Below, 16 films with (110) faces are listed together with their surface energy and mean nearest-neighbour distance. All values were computed in UPET 0.3.1 with PET-OMAD-S.

| crystal | crystal structure | film | surface energy (J/m²) | mean nearest-neighbour distance (Å) |
|---|---|---|---|---|
| HgSe(110) | zinc blende | 17.4 Å | 0.176 | 2.599 |
| KCl(110) | CsCl type | 13.2 Å | 0.205 | 3.206 |
| KInS2(110) | I-42d | 7.6 Å | 0.373 | 2.555 |
| PbSe(110) | rock salt | 17.6 Å | 0.389 | 2.903 |
| InAgS2(110) | I-42d | 6.3 Å | 0.397 | 2.427 |
| AgGaS2(110) | I-42d | 6.0 Å | 0.419 | 2.279 |
| Li2AgSn(110) | F-43m | 9.3 Å | 0.710 | 2.708 |
| YInN2(110) | P4/mmm | 11.9 Å | 0.941 | 2.332 |
| CuAu(110) | P4/mmm | 4.0 Å | 1.424 | 2.600 |
| Zr2CuPt(110) | P4/mmm | 7.0 Å | 1.584 | 2.776 |
| Ti2Pd(110) | I4/mmm | 4.4 Å | 1.826 | 2.603 |
| TiSiGe(110) | F222 | 6.3 Å | 1.829 | 2.440 |
| Ti2Ag(110) | I4/mmm | 8.1 Å | 1.847 | 2.763 |
| HfC(110) | zinc blende | 14.1 Å | 1.999 | 2.133 |
| TaNb3(110) | Fm-3m | 9.4 Å | 2.207 | 2.773 |
| W4Mo3(110) | I4/mmm | 8.9 Å | 3.276 | 2.646 |

No crystal in the table exceeds the surface energy of W4Mo3(110) (3.276 J/m²), and none falls below that of HgSe(110) (0.176 J/m²). Surface energy and mean nearest-neighbour distance do not appear to be related in any clear way here. For the crystals that contain sulfur, 3 in number, the surface energy averages 0.396 J/m². The others average 1.416 J/m².